# Computed values of density of states near the Fermi level and maximum zone-centre phonon frequency without LO shift across crystals of two elements

For 12 crystals of two elements, the density of states near the Fermi level and maximum zone-centre phonon frequency without LO shift were calculated with TPSS using VASP 6.6.1. The results are collected in the following table.

```
crystal	DOS within 0.2 eV of the Fermi level (states/eV per atom)	max. phonon at Γ, no LO shift (cm⁻¹)
CdO (rock salt)	0.0	262
LaSb (rock salt)	0.1	122
MgAg (CsCl type)	0.3	209
HfN (rock salt)	0.3	508
Hg2Sn (antifluorite)	0.4	84
Al2Pt (antifluorite)	0.4	292
NbN (rock salt)	0.5	424
LaBi3 (Cu3Au type)	0.6	102
ScAg (CsCl type)	0.8	171
VN (rock salt)	0.8	417
CeN (rock salt)	1.2	320
NbMo3 (Cu3Au type)	1.6	260
```

The highest maximum zone-centre phonon frequency without LO shift in the table belongs to HfN (508 cm⁻¹), the lowest to Hg2Sn (84 cm⁻¹). No clear relation between the maximum zone-centre phonon frequency without LO shift and the density of states near the Fermi level can be seen in this table. Averaged over the 4 crystals that contain nitrogen, the maximum zone-centre phonon frequency without LO shift is 417 cm⁻¹. For the others, the average is 188 cm⁻¹.